Below are calculated values of the lattice parameter c and maximum atomic spin moment for 11 crystals of space group P4_122. The method is PBE+U, and the program is VASP.

| crystal | c (Å) | max. spin moment of an atom (μB) |
|---|---|---|
| MnAgOsO4 | 8.524 | 4.51 |
| ZnFeCoO4 | 8.336 | 4.29 |
| Li2FeF4 | 8.582 | 3.78 |
| LiFeCuF4 | 8.748 | 3.78 |
| TiZnFeO4 | 8.386 | 3.72 |
| CoCu2F4 | 8.577 | 2.79 |
| VZnCoO4 | 8.501 | 2.71 |
| TiZnCoO4 | 8.455 | 2.70 |
| NaCoIrO4 | 8.599 | 2.62 |
| NaLiNiF4 | 8.784 | 1.84 |
| VZnAgO4 | 8.423 | 0.00 |

For these crystals, the lattice parameter c and the maximum atomic spin moment appear unrelated. At the top of the range in maximum atomic spin moment stands MnAgOsO4, with 4.51 μB. At the bottom stands VZnAgO4, with 0.00 μB. The mean maximum atomic spin moment is 3.89 μB for the 4 crystals that contain iron. It is 2.45 μB for the remaining crystals.